# Surface energy and mean nearest-neighbour distance of films that contain silicon

The surface energy and mean nearest-neighbour distance below were calculated for 15 films that contain silicon with MACE-MPA-0, using MACE 0.3.16.

| crystal | crystal structure | film | surface energy (J/m²) | mean nearest-neighbour distance (Å) |
|---|---|---|---|---|
| CoNiSi2(100) | Pmn2_1 | 7.9 Å | 2.050 | 2.2483 |
| NbSi2C3(11-20) | P3m1 | 7.9 Å | 2.014 | 1.8949 |
| HfTiSi2(010) | P2_1/m | 5.5 Å | 1.830 | 2.4823 |
| ZrTiSi2(010) | P2_1/m | 3.7 Å | 1.811 | 2.5243 |
| TaSiC2(10-10) | P6_3mc | 5.6 Å | 1.490 | 1.8852 |
| Pd5PtSi3(010) | Amm2 | 11.1 Å | 1.417 | 2.4377 |
| CoNiSi4(101) | P4/mmm | 6.2 Å | 1.302 | 2.2948 |
| TiSi(010) | Cmmm | 18.8 Å | 1.224 | 2.6089 |
| Pd2SiGe(100) | Pmn2_1 | 7.0 Å | 1.175 | 2.4469 |
| MgSiO3(11-20) | R-3 | 4.8 Å | 1.145 | 1.7758 |
| CoSi(110) | CsCl type | 9.7 Å | 1.127 | 2.3449 |
| SnSiO4(110) | I4_1/amd | 4.6 Å | 0.922 | 1.7436 |
| Si2GeSnC2(11-20) | P3m1 | 7.1 Å | 0.877 | 1.9877 |
| In2Si2O7(110) | C2/m | 5.1 Å | 0.863 | 1.7349 |
| NbGaSi2(001) | P2_1 | 5.0 Å | 0.818 | 2.5260 |

The mean nearest-neighbour distance says little about the surface energy in this set of crystals. NbSi2C3(11-20) (1.8949 Å) and TaSiC2(10-10) (1.8852 Å) hardly differ in mean nearest-neighbour distance, but their surface energy is 2.014 J/m² and 1.490 J/m².